### Films that contain oxygen: ionisation energy, minimum direct gap and electron affinity

For 8 films that contain oxygen, we calculated the ionisation energy, minimum direct gap and electron affinity with r2SCANh, using the unnamed plane-wave code. The results are collected in the table below. The geometries used here come from an earlier relaxation with PBEsol.

```
crystal         crystal structure    film  ionisation energy (eV)  minimum direct gap (eV)  electron affinity (eV)
InCuO2(11-20)                R-3m   9.9 Å                    4.94                     1.22                     3.7
Cs2CuAuO2(010)               C2/m  11.6 Å                    2.71                     1.79                     0.9
HfSiO4(010)                  Cmmm  13.0 Å                    8.14                     3.00                     5.1
GaInO3(100)                  C2/m   6.4 Å                    7.65                     3.45                     4.2
HfCdO3(11-20)                 R3c   8.3 Å                    7.02                     3.53                     3.5
VTlO3(010)                   Pbcm  16.4 Å                    7.68                     3.69                     4.0
La3YO6(11-20)                P3m1   3.8 Å                    4.80                     3.97                     0.9
Mg3ZnO4(110)               P4/mmm  10.6 Å                    5.49                     4.40                     1.6
```

The highest ionisation energy belongs to HfSiO4(010), at 8.14 eV. The lowest belongs to Cs2CuAuO2(010), at 2.71 eV. As a rule, the electron affinity tends to be larger where the ionisation energy is higher. Compare HfCdO3(11-20) and InCuO2(11-20): HfCdO3(11-20) has a higher ionisation energy, 7.02 eV against 4.94 eV, and still its electron affinity of 3.5 eV is smaller than the 3.7 eV of InCuO2(11-20).